Crystals of space group Pm-3m: Grüneisen parameter, linear thermal expansion coefficient at 300 K and formation energy

Here you will find 8 crystals of space group Pm-3m with their Grüneisen parameter, linear thermal expansion coefficient at 300 K and formation energy, each value calculated using PBEsol as implemented in VASP 6.6.1.

| crystal | Grüneisen parameter at 300 K | linear thermal expansion at 300 K (×10⁻⁶/K) | formation energy (eV/atom) |
|---|---|---|---|
| Ca3BiN | 1.400 | 13.1 | -1.1183 |
| YSc3S4 | 1.939 | 12.7 | -2.0015 |
| Ca3GeN | 1.245 | 12.4 | -0.8086 |
| Sc4SN3 | 2.418 | 12.3 | -1.8343 |
| LaSc3As4 | 1.613 | 11.6 | -1.3055 |
| LaY3S4 | 1.839 | 11.1 | -2.1300 |
| La4Se3S | 1.697 | 10.6 | -2.0680 |
| Y4PS3 | 1.679 | 10.2 | -2.0705 |

- There is a general tendency for a higher formation energy to go with a larger linear thermal expansion coefficient at 300 K. Do not expect it to hold for every pair.
- Compare LaSc3As4 with YSc3S4. The formation energy is -1.3055 eV/atom for LaSc3As4 and -2.0015 eV/atom for YSc3S4, so LaSc3As4 has the higher formation energy. Even so, its linear thermal expansion coefficient at 300 K is smaller: 11.6 ×10⁻⁶/K against 12.7 ×10⁻⁶/K.
- The 5 crystals that contain sulfur have a mean formation energy of -2.0209 eV/atom. The others average -1.0775 eV/atom.
- The highest formation energy in the table belongs to Ca3GeN, at -0.8086 eV/atom. At the other end, LaY3S4 has the lowest formation energy, at -2.1300 eV/atom.